# Computed maximum atomic spin moment and degree of spin polarisation near the Fermi level across crystals that contain tin

Here are calculated values for 18 crystals that contain tin, covering maximum atomic spin moment and degree of spin polarisation near the Fermi level, obtained with WC using FLEUR. These calculations start from structures that had already been relaxed with PBEsol. The mean atomic mass column comes straight from the chemical formula rather than from the calculations.

<table>
<tr><th>crystal</th><th>structure</th><th>max. spin moment of an atom (μB)</th><th>mean atomic mass (u)</th><th>degree of spin polarisation (%)</th></tr>
<tr><td>Mn3SnC</td><td>Pm-3m</td><td>0.987</td><td>59.11</td><td>39</td></tr>
<tr><td>HfRuSn2O6</td><td>Fm-3m</td><td>1.187</td><td>61.30</td><td>76</td></tr>
<tr><td>Fe3Sn</td><td>Fm-3m</td><td>2.587</td><td>71.56</td><td>33</td></tr>
<tr><td>VNi2Sn</td><td>Heusler</td><td>0.610</td><td>71.76</td><td>51</td></tr>
<tr><td>VCo2Sn</td><td>Heusler</td><td>1.028</td><td>71.88</td><td>57</td></tr>
<tr><td>Mn3Co3Sn2</td><td>P-4m2</td><td>2.928</td><td>72.38</td><td>51</td></tr>
<tr><td>MnNi2Sn</td><td>Heusler</td><td>3.452</td><td>72.76</td><td>28</td></tr>
<tr><td>MnCu2Sn</td><td>Cmcm</td><td>3.197</td><td>75.19</td><td>21</td></tr>
<tr><td>CoCu2Sn</td><td>P4mm</td><td>0.759</td><td>76.18</td><td>13</td></tr>
<tr><td>Mn2Sn</td><td>P6_3/mmc</td><td>2.827</td><td>76.20</td><td>21</td></tr>
<tr><td>Co6HgSn</td><td>R-3m</td><td>1.749</td><td>84.11</td><td>70</td></tr>
<tr><td>FeSn</td><td>P6/mmm</td><td>1.736</td><td>87.28</td><td>24</td></tr>
<tr><td>MnCoSn2</td><td>Heusler</td><td>2.469</td><td>87.82</td><td>55</td></tr>
<tr><td>CoRu2Sn</td><td>Heusler</td><td>1.804</td><td>94.95</td><td>22</td></tr>
<tr><td>ErAgSn</td><td>half-Heusler</td><td>2.496</td><td>131.28</td><td>94</td></tr>
<tr><td>MnHg2Sn2</td><td>Fmmm</td><td>1.110</td><td>138.71</td><td>51</td></tr>
<tr><td>GdPtSn2</td><td>P4/mmm</td><td>6.937</td><td>147.44</td><td>18</td></tr>
<tr><td>ErAuSn</td><td>half-Heusler</td><td>2.530</td><td>160.98</td><td>94</td></tr>
</table>

Sorting by degree of spin polarisation near the Fermi level tells little about the maximum atomic spin moment here, as the two do not appear to be related.